The table lists outward shift of the neighbours and maximum gap near the Fermi level for 10 point defects in crystals that contain gallium. All values were calculated with PBE in GPAW.

```
crystal   crystal structure                                                               defect  mean outward shift of neighbours (Å)  max. gap near the Fermi level (eV)
GaAs                  I-4m2  Ga vacancy, −2% biaxial strain in the (001) plane, cell of 31 atoms                                -0.287                                0.21
AlGa4As5                 Cm                           As vacancy (site 1 of 5), cell of 29 atoms                                -0.222                                0.55
CsGaS2                 C2/c                                          S vacancy, cell of 31 atoms                                -0.177                                2.24
AlGaS3                 C2/m                  S vacancy (next to 1 Al and 2 Ga), cell of 29 atoms                                -0.161                                1.22
Ga7Te10                 R32                           Te vacancy (site 5 of 5), cell of 33 atoms                                -0.134                                0.75
AlGa2As3              I-4m2                                  Ga-on-Al antisite, cell of 54 atoms                                 0.012                                0.58
GaS                       –                            S-on-Ga antisite, sheet, cell of 36 atoms                                 0.157                                1.37
Ga2TeSe                   –   Se-on-Ga antisite (next to 1 Ga and 3 Se), sheet, cell of 36 atoms                                 0.210                                0.99
GaGeTe                    –                           Te-on-Ge antisite, sheet, cell of 24 atoms                                 0.302                                0.47
LiGaSeS                P3m1                                          S vacancy, cell of 35 atoms                                 0.326                                0.81
```

For these crystals, the maximum gap near the Fermi level and the outward shift of the neighbours appear unrelated.